Sheets that contain chromium: calculated maximum atomic spin moment and work function

This table reports calculated maximum atomic spin moment and work function for 6 sheets that contain chromium. The calculations used LDA in SIESTA. The calculations used structures previously relaxed with rev-vdW-DF2.

\begin{tabular}{lrrr}
\hline
crystal & form & max. spin moment of an atom (μB) & work function (eV) \\
\hline
CrAsSe4 & single layer & 2.249 & 5.84 \\
CrCoS2Br2 & 2 layers & 2.702 & 5.81 \\
CrPt3Se8 & single layer & 2.843 & 5.68 \\
TiCrCl6 & 2 layers & 3.137 & 5.44 \\
CrTe2 & 4 layers & 2.872 & 5.34 \\
TaCrTe4 & 2 layers & 2.889 & 4.99 \\
\hline
\end{tabular}

Among the entries, the largest maximum atomic spin moment belongs to TiCrCl6, at 3.137 μB, and the smallest to CrAsSe4, at 2.249 μB. The data show a tendency for the maximum atomic spin moment to be smaller in crystals whose work function is larger. TiCrCl6 and CrTe2 depart from this tendency. TiCrCl6 has the larger work function (5.44 eV against 5.34 eV), yet its maximum atomic spin moment (3.137 μB) is larger than that of CrTe2 (2.872 μB). CrAsSe4 and CrCoS2Br2 have nearly the same work function (5.84 eV and 5.81 eV), but their maximum atomic spin moment differs clearly: 2.249 μB against 2.702 μB.